### Crystals with the rock-salt structure: densities of states near the Fermi level

The densities of states near the Fermi level of 13 crystals with the rock-salt structure were obtained from WC calculations run in FLEUR, and the results are tabulated here. All crystals were taken in structures that had already been relaxed with PBEsol. The mean atomic mass in the table was not a result of the calculations but followed from the formula.

<table>
<tr><th>crystal</th><th>DOS within 0.2 eV of the Fermi level (states/eV per atom)</th><th>mean atomic mass (u)</th></tr>
<tr><td>SiC</td><td>0.141</td><td>20</td></tr>
<tr><td>ScN</td><td>0.028</td><td>29</td></tr>
<tr><td>VC</td><td>0.545</td><td>31</td></tr>
<tr><td>VN</td><td>0.808</td><td>32</td></tr>
<tr><td>MoN</td><td>0.812</td><td>55</td></tr>
<tr><td>YP</td><td>0.113</td><td>60</td></tr>
<tr><td>ZnSe</td><td>0.292</td><td>72</td></tr>
<tr><td>SiSb</td><td>0.426</td><td>75</td></tr>
<tr><td>YAs</td><td>0.117</td><td>82</td></tr>
<tr><td>SnAs</td><td>0.310</td><td>97</td></tr>
<tr><td>GaTe</td><td>0.381</td><td>99</td></tr>
<tr><td>YSb</td><td>0.148</td><td>105</td></tr>
<tr><td>YBi</td><td>0.152</td><td>149</td></tr>
</table>

The calculated density of states near the Fermi level was highest for MoN (0.812 states/eV per atom) and lowest for ScN (0.028 states/eV per atom). Sorting the crystals by density of states near the Fermi level did not bring the mean atomic masses into any clear order. The density of states near the Fermi level increased at every step down the group in the series YP 0.113 states/eV per atom, YAs 0.117 states/eV per atom, YSb 0.148 states/eV per atom, YBi 0.152 states/eV per atom.